The table lists the maximum zone-centre phonon frequency without LO shift and minimum optical phonon frequency of 16 crystals that contain lithium, calculated with PBE in VASP.

| crystal | structure | max. phonon at Γ, no LO shift (cm⁻¹) | min. optical phonon at Γ (cm⁻¹) |
|---|---|---|---|
| KLiSO4 | P6_3 | 1128.9 | 44.62 |
| LiNbWO6 | R3 | 941.3 | 113.18 |
| Li3VO4 | Pmn2_1 | 821.1 | 142.42 |
| Li2HfMoO6 | C2 | 737.1 | 76.39 |
| Li4NiF7 | F-43m | 674.0 | −194.18 |
| LiAsO2 | R-3m | 456.6 | −228.88 |
| Li3LaSbP | P3m1 | 417.2 | 89.61 |
| Li3Cu | Cu3Au type | 416.8 | 188.86 |
| Li2ZnAl | Heusler | 380.9 | 130.76 |
| Li2CdPt | F-43m | 345.5 | 123.37 |
| BaLiAs | P-6m2 | 339.0 | 76.10 |
| Li2AgSn | F-43m | 322.2 | 118.36 |
| Li4InAg3S4 | P-43m | 308.4 | 20.19 |
| LiGaTe2 | I-42d | 301.8 | 47.57 |
| LiYTe2 | R3m | 272.7 | 23.83 |
| LiAg2Pb | Heusler | 233.1 | 72.77 |

Of all entries, KLiSO4 has the highest maximum zone-centre phonon frequency without LO shift, at 1128.9 cm⁻¹, and LiAg2Pb the lowest, at 233.1 cm⁻¹. In this table, the minimum optical phonon frequency does not follow the maximum zone-centre phonon frequency without LO shift in any clear way. A mean maximum zone-centre phonon frequency without LO shift of 817.0 cm⁻¹ is obtained for the 5 crystals that contain oxygen, compared with 364.7 cm⁻¹ for the others. In the phonon table, imaginary frequencies are listed as negative values. A negative entry indicates that the structure is not stable in this form.